For 7 iodine-doped crystals I computed maximum gap near the Fermi level, substitution energy and change in volume per atom at the rVV10 level in the unnamed plane-wave code. The table gives the values.

| crystal | crystal structure | defect | max. gap near the Fermi level (eV) | substitution energy (eV) | change in volume (%) |
|---|---|---|---|---|---|
| Ge4TeSeS2 | Pm | I-doped, cell of 32 atoms | 0.59 | 0.08 | −0.1 |
| Hf2PtS6 | P-3m1 | I-doped, cell of 36 atoms | 0.58 | 0.96 | 2.1 |
| Zr2Hf3SeS9 | Cm | I-doped, cell of 30 atoms | 0.92 | 0.86 | 2.9 |
| GeS2 | P4_2/nmc | I-doped, cell of 24 atoms | 0.51 | 0.99 | 5.6 |
| GaS | P6_3/mmc | I-doped, cell of 32 atoms | 0.83 | 1.77 | 3.1 |
| Sc2GeSb2Te7 | P3m1 | I-doped, cell of 36 atoms | 0.59 | −0.35 | 0.9 |
| GeAs2Te4 | R-3m | I-doped, cell of 28 atoms | 0.26 | −0.36 | 2.1 |

As a rule, the substitution energy is higher where the change in volume per atom is larger, though not in every case. This does not hold for I-doped GeAs2Te4 and I-doped Ge4TeSeS2. Although I-doped GeAs2Te4 has the larger change in volume per atom (2.1 % against −0.1 %), its substitution energy of −0.36 eV is lower than that of I-doped Ge4TeSeS2, 0.08 eV. I separated the 3 crystals that contain tellurium from the rest. Their mean change in volume per atom is 1.0 %, that of the rest 3.4 %.

The pure elements serve as the source and sink of exchanged atoms, and the defects are neutral.